For 6 crystals that contain antimony, the volume per atom and density were calculated with BLYP using SIESTA. The results are tabulated below. Mean atomic mass was not a result of the runs. It was worked out from each formula.

```
crystal	structure	mean atomic mass (u)	volume per atom (Å³)	density (g/cm³)
Mg14AlSb	P-6m2	30.6	23.160	2.191
Ca2NbSbO6	P4/mmm	39.1	14.919	4.350
CaZrSb2	R-3m	93.7	29.968	5.192
SrTiNi2Sb2	R3m	82.7	22.590	6.082
SrZrNi2Sb2	R3m	90.0	23.560	6.340
SrHfNi2Sb2	R3m	104.5	23.400	7.416
```

CaZrSb2 came out with the largest volume per atom (29.968 Å³), while Ca2NbSbO6 had the smallest volume per atom (14.919 Å³). In most cases, a crystal with a larger volume per atom also showed a higher mean atomic mass. Against this tendency, the mean atomic mass of Mg14AlSb (30.6 u) was lower than that of Ca2NbSbO6 (39.1 u), even though Mg14AlSb had the larger volume per atom (23.160 Å³ against 14.919 Å³). Series: SrTiNi2Sb2 22.590 Å³, SrZrNi2Sb2 23.560 Å³, SrHfNi2Sb2 23.400 Å³. Down the group, the volume per atom neither rose nor fell all the way. The mean atomic mass of Mg14AlSb (30.6 u) differed clearly from that of SrZrNi2Sb2 (90.0 u), even though their volume per atom was nearly equal (23.160 Å³ and 23.560 Å³).